Calculations with HSE06@PBE in GPAW give the band gaps shown here. The set holds 9 crystals that contain lead. The geometry was not relaxed here. That step used PBE beforehand. Mean atomic mass needs no calculation. The formula alone gives it. Keep in mind one limit. These calculations cannot tell whether every crystal here can be made. Some of them exist only on paper.

```
crystal	structure	mean atomic mass (u)	band gap (eV)
AlPbH2O2F3	P-1	36.1	5.809
SrZr2PbO6	Pmm2	57.3	4.732
La2SnPbO6	R-3	70.0	3.749
CaPb2Cl6	I4/mmm	74.1	3.702
SrSn2PbO6	P4mm	62.8	2.651
Nb2Pb2O7	Fd-3m	64.7	2.524
HgPbS2	P3m1	118.0	1.294
ZnCdSn2PbSe5	Cm	101.7	0.601
SnPb2SeS2	P3m1	112.7	0.454
```

There is a tendency here. Crystals with a larger band gap mostly show a lower mean atomic mass. Not every crystal fits. La2SnPbO6 has a larger band gap than SrSn2PbO6 (3.749 eV against 2.651 eV), but a higher mean atomic mass (70.0 u against 62.8 u). CaPb2Cl6 and Nb2Pb2O7 also break the pattern. CaPb2Cl6 has the larger band gap, 3.702 eV against 2.524 eV. Yet its mean atomic mass is higher: 74.1 u against 64.7 u.